## Crystals with the half-Heusler structure: calculated density and mean nearest-neighbour distance

The table lists the density and mean nearest-neighbour distance of 17 crystals with the half-Heusler structure, calculated with r2SCAN in the unnamed plane-wave code. No calculation is needed for the mean atomic mass, which is determined by the formula.

```
crystal,mean atomic mass (u),density (g/cm³),mean nearest-neighbour distance (Å)
TbNiSb,113.1,8.8,2.745
LiCuS,34.2,4.0,2.395
LuPtSb,163.9,11.9,2.812
CaGePb,106.6,5.8,3.092
MnNiSb,78.5,7.7,2.550
FeNiSb,78.8,7.9,2.530
HfNF,70.5,10.3,2.227
NiSnSb,99.7,7.9,2.731
GdPtBi,187.1,12.2,2.920
InNiSn,97.4,8.3,2.671
YPtGe,118.9,9.0,2.778
MgZnSn,69.5,5.3,2.761
MgZnSi,39.3,3.5,2.625
ScPtBi,149.7,10.9,2.809
MgAgSn,83.6,6.1,2.806
InAuPd,139.4,11.1,2.726
YNiSb,89.8,7.1,2.741
```

CaGePb has the largest mean nearest-neighbour distance in the table, at 3.092 Å, while HfNF has the smallest, at 2.227 Å. There is a broad tendency for the mean nearest-neighbour distance and the mean atomic mass to rise together, with some exceptions. MgAgSn and InAuPd run against this trend. The mean nearest-neighbour distance of MgAgSn is larger (2.806 Å versus 2.726 Å), while its mean atomic mass is lower (83.6 u versus 139.4 u). The same departure is seen for MgZnSn relative to InNiSn, where MgZnSn has the larger mean nearest-neighbour distance (2.761 Å against 2.671 Å) and yet a mean atomic mass that is lower (69.5 u versus 97.4 u). LuPtSb and MgAgSn have almost the same mean nearest-neighbour distance (2.812 Å and 2.806 Å) but clearly different values of mean atomic mass (163.9 u and 83.6 u).